# Computed band gaps for a set of crystals of four elements

The table holds band gaps for 9 crystals of four elements. The values come from r2SCAN+D3(BJ) calculations run in GPAW. The crystal structures were relaxed beforehand with PBEsol. Unlike the other columns, the mean atomic mass needs no calculation beyond the formula.

| crystal | structure | band gap (eV) | mean atomic mass (u) |
|---|---|---|---|
| CdPbSeS | R3m | 0.9 | 107.7 |
| GaSbAsP | P3m1 | 0.0 | 74.3 |
| GaInAsP | P3m1 | 0.3 | 72.6 |
| ZnCd2SeS2 | I-4m2 | 1.6 | 72.2 |
| GaInAsN | Pmc2_1 | 0.0 | 68.4 |
| AlGaHgS4 | I-4 | 2.4 | 60.8 |
| AlGa2As2P | P3m1 | 1.6 | 57.9 |
| Ga2SiGeO7 | Cm | 3.5 | 32.0 |
| AlGa2BN4 | Amm2 | 3.1 | 29.2 |

Averaged over the 4 crystals that contain arsenic, the band gap is 0.5 eV. For the remaining crystals it is 2.3 eV. The tendency is clear but not strict: a larger band gap usually means a lower mean atomic mass. The tendency fails for CdPbSeS and GaInAsN. Although CdPbSeS has the larger band gap (0.9 eV against 0.0 eV), its mean atomic mass is higher (107.7 u against 68.4 u).